### Crystals that contain scandium: calculated transverse speed of sound, Poisson's ratio and longitudinal speed of sound

For 12 crystals that contain scandium, the table reports transverse speed of sound, Poisson's ratio and longitudinal speed of sound. All entries come from PET-OMat-S calculations run in UPET 0.3.1.

| crystal | structure | transverse speed of sound (km/s) | Poisson's ratio | longitudinal speed of sound (km/s) |
|---|---|---|---|---|
| ErScC4 | Pmmm | 3.559 | 0.2726 | 6.4 |
| YScIn2N4 | Fmmm | 3.703 | 0.2607 | 6.5 |
| Sc4Al3Ru | Im-3m | 3.779 | 0.2417 | 6.5 |
| Sc4GaInN6 | Pmmm | 4.589 | 0.2496 | 7.9 |
| ScNbSi2 | Amm2 | 2.845 | 0.3448 | 5.8 |
| ScInN2 | P2/m | 3.987 | 0.2614 | 7.0 |
| ScVPb2O6 | P4/mmm | 2.574 | 0.3406 | 5.2 |
| Sc4AsP3 | Pm-3m | 3.916 | 0.2432 | 6.7 |
| ScZrMnCo | P4mm | 2.731 | 0.2894 | 5.0 |
| ScAlIn2N4 | Pm | 3.443 | 0.3052 | 6.5 |
| Y2Sc3InN6 | C2/m | 4.551 | 0.2275 | 7.7 |
| YScInN3 | P-3m1 | 3.935 | 0.2553 | 6.9 |

Sorting by Poisson's ratio shows a tendency: the higher the Poisson's ratio, the lower the transverse speed of sound, with some departures. ScInN2 and Sc4Al3Ru run against this tendency: ScInN2 has the higher Poisson's ratio of the two (0.2614 against 0.2417), yet its transverse speed of sound is higher (3.987 km/s against 3.779 km/s). Among all entries, ScNbSi2 shows the highest Poisson's ratio (0.3448) and Y2Sc3InN6 the lowest (0.2275). Splitting the table, the 3 crystals that contain yttrium average 0.2478 in Poisson's ratio, while the others average 0.2832.